Computed maximum atomic spin moment and gap between filled and empty levels for point defects in crystals that contain manganese

Calculations with HSEsol in the unnamed plane-wave code supply the maximum atomic spin moment and gap between filled and empty levels of 6 point defects in crystals that contain manganese, which the following table sets side by side. The atomic positions and cell shapes are relaxed beforehand with PBE.

```
crystal	crystal structure	defect	max. spin moment of an atom (μB)	gap between filled and empty levels (eV)
Na4Li2MnCl8	I4/mmm	close pair of Br dopants, cell of 30 atoms	4.5	5.0
CaMnF4	I4/mcm	Ba-doped, cell of 24 atoms	4.2	4.8
MnO	R-3m	O interstitial, +4.5% biaxial strain in the (0001) plane, cell of 33 atoms	4.2	2.3
MnAl2O4	spinel	Ga-doped, cell of 28 atoms	4.0	4.1
Ti2MnNiO6	R3	Mn vacancy, cell of 39 atoms	4.0	1.1
SrMn2O4	I4_1/a	Sr vacancy, cell of 27 atoms	3.2	2.3
```

Where the gap between filled and empty levels is larger, the maximum atomic spin moment tends to be larger too. With a gap between filled and empty levels of 4.1 eV, Ga-doped MnAl2O4 outranks the O interstitial in MnO at 2.3 eV. Its maximum atomic spin moment, however, comes out smaller: 4.0 μB for Ga-doped MnAl2O4 against 4.2 μB for the O interstitial in MnO. Na4Li2MnCl8 (close pair of Br dopants) has the largest maximum atomic spin moment in the table, 4.5 μB, while the Sr vacancy in SrMn2O4 has the smallest, 3.2 μB.